**Calculated ionisation energy, minimum direct gap and electron affinity of films with (11-20) faces**

The table below lists the ionisation energy, minimum direct gap and electron affinity of 7 films with (11-20) faces, calculated with PBE+D3 in CP2K. We did not relax the structures with the same method: that step was done with r2SCAN.

```
crystal          crystal structure              film  ionisation energy (eV)  minimum direct gap (eV)  electron affinity (eV)
KHgAs(11-20)              P6_3/mmc             9.0 Å                     3.7                      0.8                    2.97
Si2GeSn(11-20)                 R3m  10.3 Å, H-capped                     4.5                      1.2                    3.46
AlSb(11-20)               wurtzite             4.4 Å                     5.3                      1.6                    3.76
ZnHgTeSe(11-20)                R3m             6.5 Å                     5.3                      1.0                    4.25
MgZnO2(11-20)                 R-3m             7.5 Å                     4.8                      0.8                    4.06
SrZn2N2(11-20)               P-3m1             3.6 Å                     3.1                      0.5                    2.62
Al2InSb3(11-20)               P3m1             8.9 Å                     4.8                      1.2                    3.95
```

- The largest minimum direct gap belongs to AlSb(11-20), at 1.6 eV. The smallest belongs to SrZn2N2(11-20), at 0.5 eV.
- As a rule, the minimum direct gap tends to be larger where the ionisation energy is higher.
- Compare ZnHgTeSe(11-20) and Si2GeSn(11-20): ZnHgTeSe(11-20) has a higher ionisation energy, 5.3 eV against 4.5 eV, and still its minimum direct gap of 1.0 eV is smaller than the 1.2 eV of Si2GeSn(11-20).
- Splitting the table helps here: 3 crystals contain zinc, with a mean minimum direct gap of 0.8 eV, while the other crystals average 1.2 eV.